## Table of minimum direct gap, ionisation energy and electron affinity for films that contain germanium

For 9 films that contain germanium I ran PBEsol calculations in PySCF 2.15.1. The table shows the resulting minimum direct gap, ionisation energy and electron affinity.

```
crystal,crystal structure,film,minimum direct gap (eV),ionisation energy (eV),electron affinity (eV)
Ge2SnSe3(010),Cm,8.0 Å,0.87,4.7,3.931
SiGe2Pb(11-20),R3m,4.2 Å,0.64,4.9,4.547
SiGeSn(100),C2/m,"6.2 Å, H-capped",1.03,4.5,3.476
Ge2TeS(11-20),R3m,6.0 Å,0.61,4.9,4.357
Ge2SnSe2S(11-20),P3m1,5.9 Å,0.71,4.5,4.031
SiGePbC(11-20),P3m1,3.8 Å,0.81,4.6,3.826
GeSnTeS(11-20),R3m,6.2 Å,0.47,4.5,4.102
SnGeSiC(11-20),R3m,3.7 Å,0.95,4.8,3.996
Ge2Sb2Te5(110),P-1,10.1 Å,0.27,4.7,4.504
```

In general, the minimum direct gap goes down as the electron affinity goes up. Where the electron affinity is larger, the minimum direct gap tends to be smaller. One case that doesn't fit is SiGe2Pb(11-20) compared with GeSnTeS(11-20). The electron affinity of SiGe2Pb(11-20) is 4.547 eV and that of GeSnTeS(11-20) is 4.102 eV, but the minimum direct gap of SiGe2Pb(11-20) (0.64 eV) is larger than the 0.47 eV of GeSnTeS(11-20). Taking only the 3 crystals that contain tellurium, the average minimum direct gap is 0.45 eV. The remaining crystals average 0.83 eV. Of all the entries, SiGeSn(100) comes out with the largest minimum direct gap (1.03 eV), while the smallest minimum direct gap belongs to Ge2Sb2Te5(110) (0.27 eV).